Table of distance to the site's neighbours and maximum atomic spin moment for point defects in crystals that contain oxygen

Values of distance to the site's neighbours and maximum atomic spin moment for 8 point defects in crystals that contain oxygen are given below. They were computed with Quantum ESPRESSO using PBEsol.

| crystal | crystal structure | defect | mean distance to neighbours (Å) | max. spin moment of an atom (μB) |
|---|---|---|---|---|
| HfSiO4 | F-43m | B-doped, cell of 24 atoms | 1.4614 | 0.1 |
| SrRuO3 | Imma | 8.33% N | 1.7961 | 0.8 |
| CaWO4 | I4_1/a | Nb-doped, cell of 24 atoms | 1.8653 | 0.1 |
| CrFeO3 | R32 | Mn-doped, cell of 40 atoms | 1.9517 | 3.4 |
| VMnCuO4 | Cmcm | Sn-doped, cell of 28 atoms | 1.9708 | 3.6 |
| NiCO3 | R-3c | Zn-doped, cell of 40 atoms | 2.0896 | 1.5 |
| ZrO2 | P4_2/nmc | Y-doped, cell of 24 atoms | 2.2646 | 0.1 |
| In2O3 | R-3c | 25% Cd | 2.2698 | 0.2 |

There is no evident relation between maximum atomic spin moment and distance to the site's neighbours among these crystals. Among the crystals listed, distance to the site's neighbours is largest for In2O3 with 25% Cd and smallest for B-doped HfSiO4, with 2.2698 Å and 1.4614 Å respectively.